The following table summarises calculated minimum direct gap and electron affinity for 7 films with (11-20) faces, obtained with PBE in Quantum ESPRESSO 7.5.

```
crystal             crystal structure                    film  minimum direct gap (eV)  electron affinity (eV)
SiGe(11-20)                      R-3m         7.9 Å, H-capped                      1.1                   3.502
In6BiSb3As2(11-20)                  –  7 Å, As at the surface                      0.5                   4.329
Al2Ga2InSb5(11-20)                R3m                   6.7 Å                      0.4                   4.577
Al2InN3(11-20)                   P3m1                   8.1 Å                      1.0                   4.104
Cu3AuSO(11-20)                    R3m                   6.6 Å                      1.0                   4.193
ZnCd2SeS2(11-20)                 P3m1                   4.1 Å                      2.1                   3.811
Sc2AlInN4(11-20)                 P3m1                   8.7 Å                      1.4                   2.982
```

At 2.1 eV, the minimum direct gap of ZnCd2SeS2(11-20) is largest among these crystals, and at 0.4 eV, that of Al2Ga2InSb5(11-20) is smallest. In these crystals, a larger electron affinity generally goes along with a smaller minimum direct gap.

A counterexample is provided by ZnCd2SeS2(11-20), whose electron affinity of 3.811 eV is larger than the 3.502 eV of SiGe(11-20), while its minimum direct gap of 2.1 eV is larger than that of SiGe(11-20), which is 1.1 eV. Separating the table into the 4 crystals that contain indium and the rest gives mean values of the minimum direct gap of 0.8 eV and 1.4 eV respectively.